Films that contain antimony: calculated surface energy and mean nearest-neighbour distance

Below are 12 films that contain antimony. Their surface energy and mean nearest-neighbour distance come from PBE calculations carried out in VASP.

| crystal | crystal structure | film | surface energy (J/m²) | mean nearest-neighbour distance (Å) |
|---|---|---|---|---|
| SnSb(001) | rock salt | 15.5 Å | 0.27 | 3.00 |
| InSb(110) | zinc blende | 9.3 Å | 0.35 | 2.86 |
| CdAuSb(110) | half-Heusler | 7.1 Å | 0.48 | 2.80 |
| In3Sb2As(100) | I-4m2 | 9.2 Å | 0.36 | 2.77 |
| In3Sb2P(100) | I-4m2 | 4.5 Å | 0.32 | 2.68 |
| ZnSb(010) | Pbca | 7.8 Å | 0.33 | 2.66 |
| MnPtSb(110) | half-Heusler | 4.4 Å | 0.99 | 2.57 |
| Cu2Sb(100) | P4/nmm | 10.1 Å | 0.75 | 2.57 |
| BaCuSbF(100) | P4/nmm | 4.5 Å | 0.37 | 2.57 |
| Al4GaSb2As3(11-20) | R3m | 8.4 Å | 0.54 | 2.51 |
| NiSb2(001) | Pnnm | 7.8 Å | 0.83 | 2.49 |
| CoSb2(001) | P2_1/c | 8.8 Å | 0.79 | 2.47 |

SnSb(001) has the largest mean nearest-neighbour distance in the table, 3.00 Å, and CoSb2(001) the smallest, 2.47 Å. Comparing any two crystals, the one with the larger mean nearest-neighbour distance usually has the lower surface energy. For CdAuSb(110) and ZnSb(010), the mean nearest-neighbour distance is 2.80 Å and 2.66 Å, and the surface energy is 0.48 J/m² and 0.33 J/m². Here the crystal with the larger mean nearest-neighbour distance has the higher surface energy, against the tendency. InSb(110) and In3Sb2P(100) form a further exception: InSb(110) has the larger mean nearest-neighbour distance (2.86 Å against 2.68 Å), yet its surface energy of 0.35 J/m² is higher than the 0.32 J/m² of In3Sb2P(100). The mean nearest-neighbour distance hardly separates Al4GaSb2As3(11-20) from NiSb2(001) (2.51 Å and 2.49 Å), while the surface energy does: 0.54 J/m² for Al4GaSb2As3(11-20), 0.83 J/m² for NiSb2(001).